**Maximum atomic spin moment and band gap on the k-point mesh of crystals of four elements**

Take 14 crystals of four elements. Their maximum atomic spin moment and band gap on the k-point mesh were worked out with r2SCAN in VASP, and that is what the table shows. Before any of this, the structures had been relaxed with a different method, PBE+U. Zero stands for any gap under 0.1 eV.

```
crystal      structure  max. spin moment of an atom (μB)  gap on the k-point mesh (eV)
Sr2Mg2NiF10       C2/m                              1.76                           3.5
Cs2RbFeF6        Fm-3m                              4.29                           2.8
V4MnNiO12           C2                              4.43                           1.4
BaNi2Ge2O8         P-3                              1.98                           1.4
LiHf2FeF11        C2/m                              3.72                           1.2
Na2CrFeO4         Imma                              4.10                           1.2
Na2VMo2O8          P-1                              2.48                           0.8
Sc3Mn2FeO9         P-1                              4.11                           0.8
K6TiV2F18        P-3m1                              0.97                           0.8
NaYCr2O6        Pmn2_1                              2.11                           0.1
Ba3MnIr2O9    P6_3/mmc                              4.33                           0.0
NaZn3FeF9        P-6c2                              3.74                           0.0
La5FeOs3O16        P-1                              3.77                           0.0
Cs3Rb3CoO4      P6_3mc                              2.57                           0.0
```

If you try to line up the maximum atomic spin moments against the band gaps on the k-point mesh, no clear pattern comes out for these crystals. Cs2RbFeF6 and Ba3MnIr2O9 have nearly the same maximum atomic spin moment, 4.29 μB and 4.33 μB, yet their band gaps on the k-point mesh are clearly apart, at 2.8 eV and 0.0 eV.